### Crystals that contain indium and their calculated mean nearest-neighbour distance, c-axis product of resistivity and mean free path and c-axis Drude plasma energy

We take 9 crystals that contain indium and compare their mean nearest-neighbour distance, c-axis product of resistivity and mean free path and c-axis Drude plasma energy, calculated with PBEsol using the unnamed plane-wave code.

```
crystal	mean nearest-neighbour distance (Å)	c-axis product of resistivity and mean free path (×10⁻¹⁶ Ω m²)	c-axis Drude plasma energy (eV)
Hf2InC (R-3m)	2.467	65.160	2.24
LaIn2 (P6_3/mmc)	3.054	12.210	3.81
In2CuIr (P4/mmm)	2.784	14.301	4.66
In4AuPd (P4/mmm)	2.771	11.239	7.22
InAg2Au (P3m1)	2.879	13.099	7.32
InPd (WC type)	2.757	8.512	8.21
InCuPd2 (I4/mmm)	2.721	7.469	8.45
InCuAu2 (P4/mmm)	2.836	8.298	8.66
In3Ag (P-3m1)	3.020	8.728	9.01
```

The mean nearest-neighbour distance spans from Hf2InC, at 2.467 Å, to LaIn2, at 3.054 Å. Plot mean nearest-neighbour distance against c-axis Drude plasma energy for this set and you get a scatter without an obvious trend.